# Summary of formation energies for crystals of three elements

This table holds calculated formation energies for 9 crystals of three elements, obtained with LDA in GPAW 26.7.0. The mean atomic mass was derived from the formula rather than computed.

| crystal | formation energy (eV/atom) | mean atomic mass (u) |
|---|---|---|
| ScNbB4 (P6/mmm) | -0.9788 | 30 |
| Al2SeS (P-3m1) | -0.8124 | 41 |
| MgCd2O3 (Cm) | -1.7390 | 50 |
| WSiC2 (Pm) | 0.2906 | 59 |
| AgMo3S3 (P6_3/m) | -0.5439 | 70 |
| HfTiSi2 (P4/mmm) | -0.5142 | 71 |
| MgHgSe2 (P-6m2) | -0.6329 | 96 |
| In3SbAs2 (I-4m2) | -0.1540 | 103 |
| Si3Sn2Pb3 (P3m1) | 0.3220 | 118 |

The lowest formation energy in the table belonged to MgCd2O3 (-1.7390 eV/atom), the highest to Si3Sn2Pb3 (0.3220 eV/atom). Where the mean atomic mass was higher, the formation energy was usually higher too. A counterexample was MgHgSe2 compared with WSiC2. Its mean atomic mass of 96 u exceeded the 59 u of WSiC2, but its formation energy of -0.6329 eV/atom was lower than the 0.2906 eV/atom of WSiC2. Across the table, the 3 crystals that contain silicon had a mean formation energy of 0.0328 eV/atom, and the others one of -0.8102 eV/atom.